## Exercise on crystals that contain nitrogen: density, birefringence and refractive index

We start from 9 crystals that contain nitrogen. For each of them the table gives the density, birefringence and refractive index, calculated at the r2SCAN+D3(BJ)-ATM level with the unnamed plane-wave code.

| crystal | density (g/cm³) | birefringence, extraordinary less ordinary index | long-wavelength refractive index |
|---|---|---|---|
| Zr2N2O (I4/mmm) | 4.25 | -0.377 | 2.301 |
| Zr2TiZn3N6 (P31m) | 6.05 | -0.351 | 2.933 |
| ZrZnN2 (P3m1) | 6.29 | -0.288 | 2.816 |
| Ca2H3NO6 (P-62m) | 2.80 | -0.106 | 1.687 |
| AgPN2 (I-42d) | 6.33 | -0.057 | 2.348 |
| Al2GaInN4 (I-4) | 5.22 | -0.016 | 2.274 |
| BN (zinc blende) | 3.52 | 0.000 | 2.109 |
| MgGeN2 (I-42d) | 4.45 | 0.080 | 2.170 |
| CdCN2 (R-3m) | 4.83 | 0.651 | 2.037 |

Crystals with a higher density mostly have a higher refractive index as well, although this is a tendency rather than a strict rule. A counterexample is found in AgPN2 and Zr2TiZn3N6: 6.33 g/cm³ against 6.05 g/cm³ in density, so AgPN2 has the higher density, but 2.348 against 2.933 in refractive index, so its refractive index is lower.

Calculations of this kind do not tell us whether all of these crystals can be made, and some of them exist only on paper.